Results for crystals that contain zinc: band gap and mean nearest-neighbour distance

Using SIESTA with RPBE, we calculated the band gap and mean nearest-neighbour distance of 17 crystals that contain zinc. The table summarizes the values.

```
crystal              band gap (eV)  mean nearest-neighbour distance (Å)
Zn3Be3Se5S (P3m1)              2.1                                 2.32
Mg2ZnCd3Se5S (P3m1)            1.1                                 2.63
Zn2Cu (cubic Laves)            0.0                                 2.63
La2ZnAgSb4 (P-4m2)             0.0                                 3.10
MgZn3GeO6 (R3m)                0.3                                 2.00
ZnNiPCl (I-4m2)                0.0                                 2.38
Li2ZnGe2O6 (P2)                2.6                                 1.84
ZnP2O6 (C2/c)                  4.7                                 1.60
MnZn (CsCl type)               0.0                                 2.65
CdZnS2 (P-4m2)                 1.5                                 2.47
ZnSeO4 (Cmcm)                  1.4                                 1.79
MgZnCdO3 (Cm)                  1.1                                 2.06
Zr2Zn (I4/mmm)                 0.0                                 2.96
Zn2Cd2SeS3 (Pm)                1.1                                 2.47
MgZn4GaOs2 (R-3m)              0.0                                 2.67
MgZn3Cd2O6 (Cm)                0.8                                 2.06
ZnHgTeSe (R3m)                 0.0                                 2.64
```

The mean nearest-neighbour distance and the band gap mostly move in opposite directions. A crystal with a larger mean nearest-neighbour distance usually has a smaller band gap. Comparing CdZnS2 with MgZn3GeO6 shows an exception. The mean nearest-neighbour distance of CdZnS2 is larger (2.47 Å against 2.00 Å), while its band gap is larger (1.5 eV against 0.3 eV). Mg2ZnCd3Se5S and ZnNiPCl likewise go against the tendency. With a mean nearest-neighbour distance of 2.63 Å, Mg2ZnCd3Se5S is above ZnNiPCl at 2.38 Å. Even so, the band gap of Mg2ZnCd3Se5S is larger: 1.1 eV against 0.0 eV.